Calculated maximum gap near the Fermi level and maximum atomic spin moment for point defects in crystals that contain oxygen

The table covers 9 point defects in crystals that contain oxygen. For each one it lists the maximum gap near the Fermi level and maximum atomic spin moment, as calculated in SIESTA with PBE+U. The crystal structures were relaxed beforehand with a different method, PBEsol.

| crystal | crystal structure | defect | max. gap near the Fermi level (eV) | max. spin moment of an atom (μB) |
|---|---|---|---|---|
| Ni2SiO4 | spinel | 25% Ga | 3.0 | 1.72 |
| CuCrO2 | C2/m | Sc-doped, cell of 32 atoms | 2.0 | 2.79 |
| Mn2ZnO4 | I4_1/amd | Zn vacancy, cell of 27 atoms | 0.9 | 3.90 |
| Ba2SrTi3O9 | Amm2 | Ti vacancy (site 1 of 3), cell of 29 atoms | 2.9 | 0.42 |
| TiZnO3 | R3c | 25% Al | 2.7 | 0.63 |
| BaSrTi2O6 | P4mm | Ti vacancy (site 1 of 2), cell of 29 atoms | 2.2 | 0.62 |
| BaTiO3 | P4mm | Ti vacancy, cell of 39 atoms | 2.5 | 0.53 |
| CrHO2 | Cm | Cr vacancy, cell of 31 atoms | 1.6 | 2.85 |
| NiO | R-3m | Cu-doped, cell of 28 atoms | 2.3 | 1.67 |

Here maximum gap near the Fermi level and maximum atomic spin moment tend to go in opposite directions: where the maximum gap near the Fermi level is larger, the maximum atomic spin moment is mostly smaller. A counterexample is Ni2SiO4 with 25% Ga, which has a larger maximum gap near the Fermi level than the Ti vacancy in BaSrTi2O6 (3.0 eV against 2.2 eV) and still a maximum atomic spin moment that is larger (1.72 μB against 0.62 μB).